This page collects calculated elastic constant C33 and volume per atom for 10 crystals of space group I4/mmm. The calculations used MACE-MPA-0 as implemented in MACE 0.3.16.

\begin{tabular}{lrr}
\hline
crystal & C33 (GPa) & volume per atom (Å³) \\
\hline
SrC2 & 218 & 18.9 \\
Sc2Ga4FeGe2 & 159 & 17.5 \\
Ti2GaCu & 146 & 15.2 \\
TaCr2W2 & 464 & 14.9 \\
HfGa2Co2 & 220 & 14.7 \\
Ba4TaNbAl2O12 & 191 & 13.4 \\
V7Ni & 275 & 13.0 \\
NiCu2Ru & 226 & 12.3 \\
Sc3In2N5 & 262 & 12.1 \\
ZrTa7C8 & 728 & 11.4 \\
\hline
\end{tabular}

Sorting by elastic constant C33 roughly reverses the order by volume per atom: a higher elastic constant C33 mostly goes with a smaller volume per atom. The tendency does not hold for TaCr2W2 and NiCu2Ru. With an elastic constant C33 of 464 GPa against 226 GPa, TaCr2W2 still has a volume per atom of 14.9 Å³, which is larger than the 12.3 Å³ of NiCu2Ru.